## Crystals of space group P-6m2: volume per atom and transverse speed of sound

This report covers 12 crystals of space group P-6m2. Their volume per atom and transverse speed of sound were obtained from MACE-MPA-0 calculations carried out with MACE 0.3.16.

| crystal | volume per atom (Å³) | transverse speed of sound (km/s) |
|---|---|---|
| In2CO | 15.69 | 2.1 |
| Au2SnBi | 25.19 | 1.0 |
| Ta3Nb5N8 | 10.91 | 4.0 |
| Ni4Te3Se | 17.98 | 1.8 |
| Ge3Pb | 27.77 | 1.7 |
| TaNb3C4 | 13.15 | 3.1 |
| AgAu2Sn3 | 23.95 | 1.1 |
| Mg2ZnCdAgAu | 18.89 | 1.5 |
| Sc3AlN4 | 12.62 | 4.5 |
| InCoSn2 | 22.36 | 1.7 |
| Cr3WN4 | 8.85 | 3.8 |
| CuRu3 | 13.55 | 3.3 |

- Ge3Pb has the largest volume per atom in the table, at 27.77 Å³, and Cr3WN4 has the smallest volume per atom, at 8.85 Å³.
- The transverse speed of sound and the volume per atom broadly run against each other here. Where the transverse speed of sound is higher, the volume per atom is mostly smaller.
- An example that breaks the trend is Ge3Pb, which has a higher transverse speed of sound than AgAu2Sn3 (1.7 km/s and 1.1 km/s) but a volume per atom that is larger (27.77 Å³ and 23.95 Å³).
- Likewise, Sc3AlN4 has a higher transverse speed of sound than Cr3WN4 (4.5 km/s and 3.8 km/s), whereas its volume per atom, 12.62 Å³, is larger than the 8.85 Å³ of Cr3WN4.
- The 3 crystals that contain nitrogen have a mean volume per atom of 10.79 Å³, the others one of 19.84 Å³.